I used VASP 6.6.1 with HSE06 to calculate the band gaps of the 6 crystals that contain caesium in this table. The geometries come from an earlier relaxation with PBEsol. Unlike the other columns, the mean atomic mass follows directly from the formula.

| crystal | structure | mean atomic mass (u) | band gap (eV) |
|---|---|---|---|
| Cs2TiBr2Cl4 | Imm2 | 68 | 2.797 |
| Cs4NiPdSb4 | C2/m | 118 | 1.210 |
| Cs2AgBiBr6 | Fm-3m | 106 | 2.050 |
| Cs2HgTeS | Pmc2_1 | 125 | 2.593 |
| Cs2ScCuCl6 | P-3m1 | 59 | 3.583 |
| CsRbNaScF6 | F-43m | 40 | 9.489 |

- On the whole, the mean atomic mass is lower where the band gap is larger.
- One pair that does not fit is Cs2HgTeS (band gap 2.593 eV, mean atomic mass 125 u) and Cs4NiPdSb4 (band gap 1.210 eV, mean atomic mass 118 u). The band gap of Cs2HgTeS is larger, and still its mean atomic mass is higher.
- CsRbNaScF6 has the largest band gap in the table, 9.489 eV, and Cs4NiPdSb4 has the smallest band gap, 1.210 eV.